Calculated values of volume per atom, density and minimum direct gap for 9 crystals of space group Pmm2 are given below. All runs used r2SCAN in the unnamed plane-wave code.

```
crystal,volume per atom (Å³),density (g/cm³),minimum direct gap (eV)
SrCaTi2O6,11.8,4.5,2.7
ZrSiGe2O6,12.4,4.8,2.7
Ta2O5,12.4,8.5,3.2
Mg2TiSnO6,13.1,3.9,3.0
Sr2ZrTiO6,13.3,5.1,3.3
AlGa3SbP3,22.3,4.2,1.1
Al3InAs4,24.1,4.3,1.7
BeCdTeSe,25.4,5.4,1.5
Zr3TiSe8,27.6,4.8,0.9
```

The volume per atom was largest for Zr3TiSe8 (27.6 Å³) and smallest for SrCaTi2O6 (11.8 Å³). The table showed a tendency for the volume per atom to be smaller in crystals whose minimum direct gap was larger. Against this tendency, the volume per atom of Sr2ZrTiO6 (13.3 Å³) was larger than that of SrCaTi2O6 (11.8 Å³), even though Sr2ZrTiO6 had the larger minimum direct gap (3.3 eV against 2.7 eV).